Results for crystals that contain tungsten: mean nearest-neighbour distance, formation energy and density of states near the Fermi level

For 9 crystals that contain tungsten, the mean nearest-neighbour distance, formation energy and density of states near the Fermi level were calculated with the unnamed code at the r2SCAN+SOC level. The results are given in the table. The mean atomic mass was determined from the formula of each crystal, not from the calculations.

| crystal | mean atomic mass (u) | mean nearest-neighbour distance (Å) | formation energy (eV/atom) | DOS within 0.2 eV of the Fermi level (states/eV per atom) |
|---|---|---|---|---|
| Nb4WC2N3 (P-6m2) | 62.2 | 2.2175 | -0.909 | 0.35 |
| HfTaWC3 (Imm2) | 96.6 | 2.2195 | -0.569 | 0.33 |
| TiAlWC (P-3m1) | 67.7 | 2.2746 | -0.433 | 0.33 |
| Ti3Al2W (P4/mmm) | 63.6 | 2.7418 | -0.325 | 0.61 |
| Ti3Zn2W (P4/mmm) | 76.4 | 2.7179 | -0.171 | 0.75 |
| VW2 (I4/mmm) | 139.5 | 2.6747 | -0.085 | 0.45 |
| Nb2W (I4/mmm) | 123.2 | 2.7901 | -0.017 | 0.94 |
| Ta8W (I4/mmm) | 181.3 | 2.8188 | -0.017 | 1.16 |
| PtRu2W (Heusler) | 145.3 | 2.6729 | 0.202 | 1.01 |

A tendency is observed for the mean nearest-neighbour distance to be larger where the density of states near the Fermi level is higher. Not every pair fits. For PtRu2W the density of states near the Fermi level is 1.01 states/eV per atom and the mean nearest-neighbour distance is 2.6729 Å. For Ti3Al2W they are 0.61 states/eV per atom and 2.7418 Å. The mean nearest-neighbour distance of PtRu2W is smaller, although its density of states near the Fermi level is higher.